# Calculated Fermi velocity and mean nearest-neighbour distance of crystals of space group I4/mmm that contain cadmium

Here you'll find 6 crystals of space group I4/mmm that contain cadmium. For each, the Fermi velocity and mean nearest-neighbour distance were calculated with PBE in VASP.

| crystal | mean Fermi velocity (×10⁵ m/s) | mean nearest-neighbour distance (Å) |
|---|---|---|
| ZrCd2 | 5.36 | 3.107 |
| Al2Cd | 13.48 | 2.892 |
| Zn3Cd | 13.38 | 2.900 |
| ZnCd2 | 12.90 | 2.985 |
| AlCd2 | 12.45 | 3.050 |
| CdHg2 | 10.75 | 3.207 |

The largest mean nearest-neighbour distance in the table belongs to CdHg2, at 3.207 Å, and the smallest mean nearest-neighbour distance belongs to Al2Cd, at 2.892 Å. There is a general tendency here: the mean nearest-neighbour distance is mostly smaller where the Fermi velocity is higher. Compare CdHg2 with ZrCd2. Although the Fermi velocity of CdHg2 is higher (10.75 ×10⁵ m/s against 5.36 ×10⁵ m/s), its mean nearest-neighbour distance is larger, at 3.207 Å against 3.107 Å.